# Overview of formation energy, density and volume per atom in crystals of space group C222

This table collects 6 crystals of space group C222. Their formation energy, density and volume per atom were calculated with GPAW at the PBEsol level. No calculation was needed for the mean atomic mass, because it is set by the formula of each crystal.

| crystal | mean atomic mass (u) | formation energy (eV/atom) | density (g/cm³) | volume per atom (Å³) |
|---|---|---|---|---|
| Ti3VSi8 | 35 | -0.6393 | 4.299 | 13.5 |
| Ti3NbSi8 | 38 | -0.6674 | 4.566 | 14.0 |
| Ti3TaSi8 | 46 | -0.6481 | 5.443 | 14.0 |
| ZrHfTi2Si8 | 49 | -0.6224 | 5.443 | 15.0 |
| ZrNb3O8 | 41 | -2.7554 | 5.647 | 12.2 |
| AlGa3In2Sb6 | 100 | 0.0041 | 6.902 | 24.0 |

- The density spans from 4.299 g/cm³ for Ti3VSi8 up to 6.902 g/cm³ for AlGa3In2Sb6.
- Crystals with a higher mean atomic mass tend to have a higher density as well, though not in every case.
- An example that goes the other way: the mean atomic mass of ZrHfTi2Si8 (49 u) is higher than that of ZrNb3O8 (41 u), and still ZrHfTi2Si8 has a lower density, 5.443 g/cm³ compared with 5.647 g/cm³.
- The density of ZrHfTi2Si8 is lower than that of ZrNb3O8 even though its atoms are heavier. The reason is the volume per atom, which is 15.0 Å³ for ZrHfTi2Si8 and 12.2 Å³ for ZrNb3O8.
- In the series Ti3VSi8 4.299 g/cm³, Ti3NbSi8 4.566 g/cm³, Ti3TaSi8 5.443 g/cm³, only one element changes, moving down its group, and the density rises at each step.